## Density of states near the Fermi level and mean nearest-neighbour distance of films that contain indium: calculated values

The table lists the calculated density of states near the Fermi level and mean nearest-neighbour distance of 10 films that contain indium. All values were obtained with AM05 in SIESTA.

| crystal | crystal structure | film | DOS within 0.2 eV of the Fermi level (states/eV per atom) | mean nearest-neighbour distance (Å) |
|---|---|---|---|---|
| InNi2Sb(100) | Pmn2_1 | 3.8 Å | 0.75 | 2.487 |
| AlInP2(110) | – | 8 Å, Al at the surface | 0.29 | 2.489 |
| GaInP2(110) | – | 8 Å, Ga at the surface | 0.37 | 2.515 |
| InCu2Sb(11-20) | P-6m2 | 10.5 Å | 0.41 | 2.579 |
| InCoCuAu(110) | F-43m | 4.3 Å | 1.25 | 2.586 |
| InCu6Sn(0001) | – | 8 Å, In at the surface | 0.43 | 2.592 |
| InP(110) | – | 8 Å, In at the surface | 0.34 | 2.626 |
| Mg3Zn5In2(100) | – | 8 Å, In at the surface | 0.33 | 2.745 |
| Sr5Al3Ga5In2(11-20) | – | 11 Å, In at the surface | 0.81 | 2.839 |
| Li3In2(10-11) | R-3m | 11.7 Å | 0.32 | 2.878 |

Ordering the crystals by density of states near the Fermi level gives no recognisable order in the mean nearest-neighbour distance. Splitting the table gives 3 crystals that contain phosphorus, with a mean density of states near the Fermi level of 0.33 states/eV per atom. The other crystals average 0.61 states/eV per atom. The density of states near the Fermi level ranges from 0.29 states/eV per atom for AlInP2(110) to 1.25 states/eV per atom for InCoCuAu(110).